# Computed transverse speed of sound, density of states near the Fermi level and Poisson's ratio of elemental crystals

The following data cover 8 elemental crystals. For each, the table gives the transverse speed of sound, density of states near the Fermi level and Poisson's ratio, calculated with rSCAN in VASP.

```
crystal,transverse speed of sound (km/s),DOS within 0.2 eV of the Fermi level (states/eV per atom),Poisson's ratio
Au (fcc),1.059,0.3,0.436
Pd (fcc),1.893,2.1,0.395
Ag (fcc),1.724,0.3,0.367
Mo (bcc),3.478,0.6,0.304
W (bcc),2.840,0.4,0.294
Rh (fcc),3.620,1.3,0.258
Ru (fcc),3.947,1.0,0.257
Sn (diamond),2.119,0.0,0.255
```

As a rule, crystals with a higher transverse speed of sound have a lower Poisson's ratio, though the tendency is not strict. Compare Mo with Sn: the transverse speed of sound of Mo is higher (3.478 km/s against 2.119 km/s), while its Poisson's ratio is higher (0.304 against 0.255). This runs against the tendency. Of the crystals listed, Au has the highest Poisson's ratio, at 0.436, and Sn has the lowest Poisson's ratio, at 0.255.